The table below lists 7 crystals that contain chromium with their net spin moment per atom and volume per atom. All values were calculated with PBE+U in VASP 6.6.1.

\begin{tabular}{lrrr}
\hline
crystal & structure & net moment per atom (μB) & volume per atom (Å³) \\
\hline
Mg2Cr3AlO8 & C2/m & 0.21 & 10.6 \\
BaSr2Cr6O12 & P-6 & 0.86 & 11.8 \\
KLi2CrO3 & Pnma & 0.43 & 12.7 \\
CrSO4 & Pnma & 0.00 & 13.0 \\
Sr2CrAs2O9 & P2\_1/m & 0.14 & 14.4 \\
Ba3CrNiO6 & R-3c & 0.00 & 15.2 \\
CrAg5O4 & Pmn2\_1 & 0.00 & 15.6 \\
\hline
\end{tabular}

Crystals with a larger volume per atom mostly have a smaller net spin moment per atom. An exception: BaSr2Cr6O12 has a volume per atom of 11.8 Å³ and Mg2Cr3AlO8 one of 10.6 Å³, so the volume per atom of BaSr2Cr6O12 is larger. Even so, the net spin moment per atom of BaSr2Cr6O12 (0.86 μB) is larger than that of Mg2Cr3AlO8 (0.21 μB).